### Density, density of states near the Fermi level and volume per atom across a set of crystals of three elements

In this section we turn to 9 crystals of three elements, whose density, density of states near the Fermi level and volume per atom were calculated with revPBE using VASP and are set out in the table below. Because revPBE usually overestimates volumes slightly, the densities obtained with it are generally a little too low.

| crystal | structure | density (g/cm³) | DOS within 0.2 eV of the Fermi level (states/eV per atom) | volume per atom (Å³) |
|---|---|---|---|---|
| GaAuRu2 | P4/mmm | 12.85 | 1.3 | 15.1 |
| TaCo2Rh | P4/mmm | 12.68 | 0.9 | 13.2 |
| Ta2RuN3 | P-6 | 12.03 | 0.7 | 11.6 |
| Hf3TiN4 | Pm-3m | 11.66 | 0.4 | 11.4 |
| HfRuP | P-62m | 11.30 | 0.6 | 15.2 |
| TiTa2N3 | P-6 | 11.01 | 0.2 | 11.4 |
| Al2CoIr | I4/mmm | 9.76 | 0.4 | 13.0 |
| HfAgS2 | R3m | 7.23 | 0.4 | 20.1 |
| Zr2SnC | P6_3/mmc | 7.06 | 0.4 | 18.4 |

Of the crystals listed, GaAuRu2 has the highest density, 12.85 g/cm³, and Zr2SnC the lowest, at 7.06 g/cm³. Comparing the density with the density of states near the Fermi level, one finds that the two mostly rise together, a higher density going with a higher density of states near the Fermi level in most of the table.

The tendency does not hold everywhere. Compared with Zr2SnC, TiTa2N3 has the higher density (11.01 g/cm³ against 7.06 g/cm³) but a density of states near the Fermi level that is lower, 0.2 states/eV per atom against 0.4 states/eV per atom. Grouping the crystals shows a mean density of 12.06 g/cm³ for the 3 that contain ruthenium, set against 9.90 g/cm³ for all the others.